Crystals of space group Fm-3m that contain oxygen: calculated lattice parameter a, transverse speed of sound and density

The table lists lattice parameter a, transverse speed of sound and density for 13 crystals of space group Fm-3m that contain oxygen, all calculated at the PBEsol level with Quantum ESPRESSO.

| crystal | a (Å) | transverse speed of sound (km/s) | density (g/cm³) |
|---|---|---|---|
| KLaTi2O6 | 7.770 | 4.665 | 5.253 |
| BaCaNb2O6 | 8.067 | 3.829 | 5.811 |
| CsRbSb2O6 | 8.188 | 3.793 | 6.751 |
| Ba2ZnWO6 | 8.100 | 2.845 | 7.747 |
| Ba2TiMnO6 | 7.852 | 4.226 | 6.496 |
| KBa2BrO6 | 8.412 | 2.711 | 5.464 |
| LiRePb2O6 | 7.874 | 2.099 | 9.572 |
| Ba2SnPbO6 | 8.410 | 3.212 | 7.778 |
| Ba2MgSO6 | 7.799 | 3.530 | 5.979 |
| Ba2NbAlO6 | 7.954 | 3.994 | 6.476 |
| Ba2TaSnO6 | 8.409 | 2.968 | 7.489 |
| SrCaTi2O6 | 7.737 | 5.004 | 4.581 |
| Sr2TaAlO6 | 7.772 | 4.120 | 6.778 |

Crystals with a larger lattice parameter a mostly have a lower transverse speed of sound, though not in every case. Compare CsRbSb2O6 with LiRePb2O6. The lattice parameter a of CsRbSb2O6 is 8.188 Å, that of LiRePb2O6 7.874 Å, and yet the transverse speed of sound of CsRbSb2O6 (3.793 km/s) is higher than that of LiRePb2O6 (2.099 km/s). Likewise for Ba2NbAlO6 against Ba2MgSO6: the lattice parameter a of Ba2NbAlO6 is larger, 7.954 Å against 7.799 Å, yet its transverse speed of sound is higher, 3.994 km/s against 3.530 km/s. Of all entries, SrCaTi2O6 has the highest transverse speed of sound (5.004 km/s) and LiRePb2O6 the lowest (2.099 km/s). Splitting the table, the 3 crystals that contain titanium give a mean transverse speed of sound of 4.632 km/s, and the remaining ones 3.310 km/s. Ba2TiMnO6 and LiRePb2O6 have nearly the same lattice parameter a (7.852 Å and 7.874 Å) but clearly different transverse speeds of sound: 4.226 km/s and 2.099 km/s.